We begin with a table of 9 films with (001) faces, giving the work function and density of states near the Fermi level of each as calculated with PW91 in the program SIESTA 5.4.2. The crystal structures had been relaxed beforehand with PBE.

```
crystal      crystal structure    film  work function (eV)  DOS within 0.2 eV of the Fermi level (states/eV per atom)
NiSi(001)                P2_13   9.0 Å               4.631                                                       0.34
HfSi2(001)                Cmcm   5.5 Å               4.161                                                       0.47
InTe(001)            rock salt  15.7 Å               4.442                                                       0.49
TaW2(001)                 Fmmm  13.6 Å               4.477                                                       0.61
Fe2Co3(001)             I4/mmm  21.3 Å               3.744                                                       0.66
TiSiGe(001)               C2/c   8.7 Å               3.625                                                       0.78
Ni3Sn2(001)               Pnma   4.1 Å               4.337                                                       0.98
FeMo2(001)                Fmmm   6.4 Å               4.637                                                       1.01
Ti3Sn(001)                Cmcm   7.1 Å               3.882                                                       1.83
```

The highest density of states near the Fermi level in the table belongs to Ti3Sn(001), at 1.83 states/eV per atom, and the lowest to NiSi(001), at 0.34 states/eV per atom. The work function does not follow the density of states near the Fermi level in any obvious way here.